**Notes on crystals of space group Fd-3m: band gap, density and volume per atom**

This table lists the band gap, density and volume per atom of 9 crystals of space group Fd-3m. All values were calculated with optB88-vdW in CP2K.

| crystal | band gap (eV) | density (g/cm³) | volume per atom (Å³) |
|---|---|---|---|
| Ge3N4 | 1.686 | 6.2 | 10.419 |
| Hf3N4 | 1.062 | 10.7 | 13.102 |
| SiO2 | 6.181 | 1.9 | 17.183 |
| Ta | 0.000 | 16.0 | 18.785 |
| Nb | 0.000 | 8.1 | 19.080 |
| LiIn | 0.000 | 4.9 | 20.725 |
| GeO2 | 2.503 | 2.7 | 21.356 |
| SnO2 | 1.290 | 2.8 | 29.488 |
| Ge3Sb4 | 0.000 | 5.5 | 30.658 |

Crystals with a higher density tend to have a smaller band gap. Hf3N4 and LiIn break the pattern. Hf3N4 has the higher density, at 10.7 g/cm³ against 4.9 g/cm³. Its band gap, 1.062 eV, is larger than the 0.000 eV of LiIn. Ta has the highest density in the table, at 16.0 g/cm³. SiO2 has the lowest density, at 1.9 g/cm³.